The table lists the volume per atom, minimum optical phonon frequency, elastic constant C13 and maximum zone-centre phonon frequency without LO shift of 12 crystals that contain nitrogen, calculated with PBEsol in VASP.

\begin{tabular}{lrrrrr}
\hline
crystal & structure & volume per atom (Å³) & min. optical phonon at Γ (cm⁻¹) & C13 (GPa) & max. phonon at Γ, no LO shift (cm⁻¹) \\
\hline
BN & wurtzite & 5.9 & 468.0 & 62.2 & 1116 \\
TiCrN & P3m1 & 10.6 & 232.7 & 119.8 & 642 \\
B3P2N & P3m1 & 9.7 & 199.2 & 66.0 & 979 \\
TiTaN2 & P-3m1 & 10.2 & 194.8 & 178.8 & 547 \\
ZrTiVN3 & I4mm & 10.1 & 164.9 & 128.1 & 663 \\
LuMgNO & P4/mmm & 11.8 & 147.5 & 88.4 & 523 \\
YScAlN3 & P3m1 & 11.2 & 146.6 & 97.9 & 659 \\
SrHfN2 & R-3m & 14.0 & 98.3 & 78.8 & 604 \\
LaMgBN & P4/nmm & 15.4 & 97.8 & 40.4 & 1067 \\
LaIn2N3 & P-3m1 & 14.3 & 72.4 & 97.4 & 523 \\
In6As5N & P31m & 25.6 & 40.8 & 36.9 & 479 \\
In4AsP2N & R3m & 23.4 & 35.8 & 44.9 & 498 \\
\hline
\end{tabular}

In general, the volume per atom is smaller where the minimum optical phonon frequency is higher. TiCrN and ZrTiVN3 are one exception to this tendency: TiCrN has the higher minimum optical phonon frequency (232.7 cm⁻¹ against 164.9 cm⁻¹), yet its volume per atom is larger (10.6 Å³ against 10.1 Å³). The minimum optical phonon frequency ranges from 35.8 cm⁻¹ for In4AsP2N to 468.0 cm⁻¹ for BN. These results do not establish that every crystal listed can be synthesised. Some of the crystals are known only from calculations.